This report covers 9 crystals of space group P6_3mc. Their longitudinal speed of sound, Poisson's ratio and density were obtained from r2SCAN calculations carried out with the unnamed plane-wave code.

| crystal | longitudinal speed of sound (km/s) | Poisson's ratio | density (g/cm³) |
|---|---|---|---|
| Zn2HgTe3 | 3.34 | 0.310 | 6.42 |
| CdO | 4.44 | 0.430 | 6.54 |
| GeC | 8.30 | 0.167 | 5.90 |
| ZnHgS2 | 3.97 | 0.348 | 6.06 |
| La4CdS6O | 4.65 | 0.313 | 5.33 |
| AlGaInSb3 | 4.13 | 0.264 | 5.13 |
| AlGaInN3 | 7.21 | 0.283 | 5.66 |
| AlGaInAs3 | 4.90 | 0.263 | 4.90 |
| KGeSb | 3.66 | 0.233 | 4.02 |

If you compare two crystals from the table, the one with the higher density usually also has the higher Poisson's ratio. Compare GeC with AlGaInSb3. Although GeC has a higher density (5.90 g/cm³ versus 5.13 g/cm³), its Poisson's ratio is lower (0.167 versus 0.264). Among these crystals, KGeSb has the lowest density, 4.02 g/cm³, while CdO has the highest density, 6.54 g/cm³. Not all of these crystals need be possible to make. Calculations like these cannot settle that, and some of the structures exist only on paper.